Below are surface energy and mean nearest-neighbour distance of 8 films that contain zinc. All values were calculated with MACE-MPA-0 in MACE.

| crystal | crystal structure | film | surface energy (J/m²) | mean nearest-neighbour distance (Å) |
|---|---|---|---|---|
| ZnO(10-10) | wurtzite | 11.4 Å | 0.894 | 1.952 |
| MgZn3O4(010) | Amm2 | 3.9 Å | 2.336 | 1.961 |
| ZnSn2O5(001) | Cmcm | 15.6 Å | 1.437 | 2.016 |
| Zn2CdO3(110) | I4/mmm | 4.5 Å | 0.421 | 2.149 |
| ZnHg2SeS2(11-20) | P3m1 | 4.2 Å | 0.096 | 2.430 |
| ZnFeNi2(110) | Pmmm | 8.1 Å | 1.626 | 2.460 |
| ZnCu(110) | CsCl type | 6.3 Å | 1.011 | 2.549 |
| ZrNbZn2(010) | Amm2 | 6.3 Å | 1.516 | 2.647 |

Between the mean nearest-neighbour distance and the surface energy of these crystals no clear connection appears. Of all crystals here, ZrNbZn2(010) has the largest mean nearest-neighbour distance and ZnO(10-10) the smallest.